Here are 9 crystals of space group C2 that contain oxygen. The columns show effective electron mass and band gap. These are calculated values. The method is LDA, and the program is SIESTA 5.4.2. The crystal structures were relaxed beforehand with PBE. The mean atomic mass is not a calculated result. It follows from the formula.

```
crystal        mean atomic mass (u)  electron mass (mₑ)  band gap (eV)
Li6TaNbO16                       24                0.90            2.0
Si2GeO6                          25                0.55            4.2
Na6TaNbO16                       28                1.57            2.4
MgSi2SnO7                        28                0.45            3.1
ZnSi2SnO7                        32                0.38            2.8
HfSi4Ge2SnO16                    34                0.81            3.6
CdSi2SnO7                        36                0.36            2.4
SrCaZr2Nb4O16                    39                1.14            3.0
SrAg4PbO4                        79                0.72            1.8
```

There is no clear trend between the mean atomic mass and the band gap. High and low values are mixed. Among these crystals, Si2GeO6 has the largest band gap. SrAg4PbO4 has the smallest one. Some crystals in this list exist only on paper. Whether the others can all be made is not shown by these calculations.